For 20 crystals that contain cadmium, the minimum direct gap and mean nearest-neighbour distance listed here were calculated with r2SCAN, using VASP.

```
crystal      structure  minimum direct gap (eV)  mean nearest-neighbour distance (Å)
V2CdO6           Fm-3m                      0.3                                1.936
Cd4Pb2Se3S3       P3m1                      1.7                                2.643
MgCd2Te3        P6_3mc                      1.6                                2.820
Cd2GeO4          I-42d                      1.6                                1.896
CdSiP2           I-42d                      1.6                                2.332
Zn2CdSe3          P3m1                      1.3                                2.483
Zn6CdTe4Se3        R3m                      0.6                                2.552
Cs3CdBr5        I4/mcm                      3.7                                3.085
InCdBr3           Pnma                      2.6                                2.838
Cd4HgS5            R3m                      0.9                                2.550
CdAs2           I4_122                      1.2                                2.537
CdGeN2           I-42d                      1.2                                1.967
ScCdS2Cl          P2/m                      1.6                                2.563
CdTiO3          Pna2_1                      2.7                                1.993
Al2CdSe4        spinel                      2.1                                2.581
MgHfCdGeO6          R3                      3.7                                1.966
HgCdTe2           P3m1                      0.2                                2.842
NaCdBO3           C2/c                      2.7                                1.723
ZnCd5Te6          P31m                      1.3                                2.760
MgIn4CdS8        F-43m                      2.2                                2.541
```

Across the table, the mean nearest-neighbour distance is largest for Cs3CdBr5 (3.085 Å) and smallest for NaCdBO3 (1.723 Å). Across these crystals, the mean nearest-neighbour distance does not follow the minimum direct gap in any evident way.

Calculations of this kind do not show whether all of these crystals can be made, and some of them exist only on paper.